Crystals of space group P3m1 that contain oxygen: effective electron mass, volume per atom, band gap and effective hole mass

Using SIESTA 5.4.2 at the LDA level, the effective electron mass, volume per atom, band gap and effective hole mass were obtained for 6 crystals of space group P3m1 that contain oxygen. They are listed below.

```json
[
  {"crystal": "TiSi2GeO8", "electron mass (mₑ)": 3.6, "volume per atom (Å³)": 19.4, "band gap (eV)": 4.461, "hole mass (mₑ)": 1.820},
  {"crystal": "LiPO2", "electron mass (mₑ)": 1.1, "volume per atom (Å³)": 11.6, "band gap (eV)": 1.331, "hole mass (mₑ)": 0.491},
  {"crystal": "LiAsO2", "electron mass (mₑ)": 1.0, "volume per atom (Å³)": 12.7, "band gap (eV)": 1.594, "hole mass (mₑ)": 0.399},
  {"crystal": "Mg4SiSnO8", "electron mass (mₑ)": 0.4, "volume per atom (Å³)": 11.0, "band gap (eV)": 2.976, "hole mass (mₑ)": 3.322},
  {"crystal": "BaGeCO", "electron mass (mₑ)": 0.2, "volume per atom (Å³)": 17.2, "band gap (eV)": 0.554, "hole mass (mₑ)": 1.902},
  {"crystal": "Mg2Zn3Cd3O8", "electron mass (mₑ)": 0.1, "volume per atom (Å³)": 13.0, "band gap (eV)": 0.320, "hole mass (mₑ)": 0.677}
]
```

At 4.461 eV, the band gap of TiSi2GeO8 is the largest in the table. That of Mg2Zn3Cd3O8, 0.320 eV, is the smallest. There is a general tendency for the effective electron mass to increase with the band gap. Mg4SiSnO8 and LiPO2 go against this: Mg4SiSnO8 has the larger band gap (2.976 eV against 1.331 eV), yet its effective electron mass is smaller (0.4 mₑ against 1.1 mₑ).